For 9 films that contain arsenic, the surface energy and mean nearest-neighbour distance were calculated with PET-OMAD-S in UPET 0.3.1, and the results are collected in the table.

| crystal | crystal structure | film | surface energy (J/m²) | mean nearest-neighbour distance (Å) |
|---|---|---|---|---|
| Cu2AsBr(11-20) | P3m1 | 5.3 Å | 0.041 | 2.33 |
| Ga2AsN(11-20) | P3m1 | 7.3 Å | 0.135 | 2.03 |
| AlCdAsSe(11-20) | R3m | 8.2 Å | 0.505 | 2.46 |
| AlGa3SbAs3(11-20) | P3m1 | 8.3 Å | 0.543 | 2.45 |
| Al3Ga2Sb4As(100) | Imm2 | 8.7 Å | 0.582 | 2.59 |
| AlAs(11-20) | wurtzite | 14.0 Å | 0.717 | 2.44 |
| Al2GaAs3(100) | Imm2 | 10.2 Å | 0.738 | 2.44 |
| Ga2AsP(11-20) | R3m | 5.9 Å | 0.770 | 2.36 |
| NiAs(11-20) | NiAs type | 7.2 Å | 1.096 | 2.33 |

There is no obvious connection here between the surface energy and the mean nearest-neighbour distance.